## Results for crystals that contain selenium: formation energy, mean nearest-neighbour distance, bulk modulus and density

The table below lists the formation energy, mean nearest-neighbour distance, bulk modulus and density of 6 crystals that contain selenium, all calculated with PBEsol in GPAW 26.7.0. These calculations did not show whether all of these crystals can be made. Some of them exist only on paper.

| crystal | formation energy (eV/atom) | mean nearest-neighbour distance (Å) | bulk modulus (GPa) | density (g/cm³) |
|---|---|---|---|---|
| Hg4TeSeS2 (P3m1) | -0.180 | 2.597 | 51.2 | 7.786 |
| Ga2CuAgTe2Se2 (C2) | -0.318 | 2.489 | 58.7 | 5.872 |
| Zn3Te2Se (P3m1) | -0.468 | 2.529 | 53.3 | 5.655 |
| Al2GaInSe6 (R3) | -0.620 | 2.544 | 75.2 | 5.439 |
| ScSe (rock salt) | -1.685 | 2.696 | 92.5 | 5.252 |
| Y4P2Se3 (P-6m2) | -1.394 | 2.776 | 62.3 | 4.674 |

At the top of the range for formation energy stood Hg4TeSeS2 with -0.180 eV/atom, and at the bottom stood ScSe with -1.685 eV/atom. A higher formation energy tended to go with a higher density in this table. One case ran the other way: Y4P2Se3, with the higher formation energy (-1.394 eV/atom against -1.685 eV/atom for ScSe), had a density of 4.674 g/cm³, lower than the 5.252 g/cm³ of ScSe.